What follows are calculated mean nearest-neighbour distance and surface energy for 13 films that contain barium. I did the calculations in UPET at the PET-OMAD-S level.

```
crystal,crystal structure,film,mean nearest-neighbour distance (Å),surface energy (J/m²)
BaLaBi(010),Imm2,5.2 Å,3.355,0.344
BaSn3(0001),P6_3/mmc,10.8 Å,3.169,0.361
BaMgSi(100),P4/nmm,6.9 Å,2.929,0.809
Ba3Al2Si2(010),Immm,7.7 Å,2.889,0.660
BaSi2(11-20),P6/mmm,8.2 Å,2.726,0.466
BaSnS2(010),P2_1/c,17.8 Å,2.691,0.208
BaSrSi4(100),I-4m2,4.5 Å,2.607,0.732
BaSrO2(110),P4/mmm,10.9 Å,2.515,0.378
Ba2ScTaS6(11-20),R-3,3.5 Å,2.491,0.777
BaS2(010),C2/c,7.0 Å,2.420,0.648
BaMg2N2(110),P2/m,10.7 Å,2.181,-0.174
Ba2CaMoO6(110),Fm-3m,8.8 Å,2.111,0.973
BaSeO3(010),P2_1/m,5.6 Å,1.878,0.425
```

Of all the crystals here, BaLaBi(010) has the largest mean nearest-neighbour distance, 3.355 Å, and BaSeO3(010) the smallest mean nearest-neighbour distance, 1.878 Å. In this table, surface energy does not follow mean nearest-neighbour distance in any consistent direction.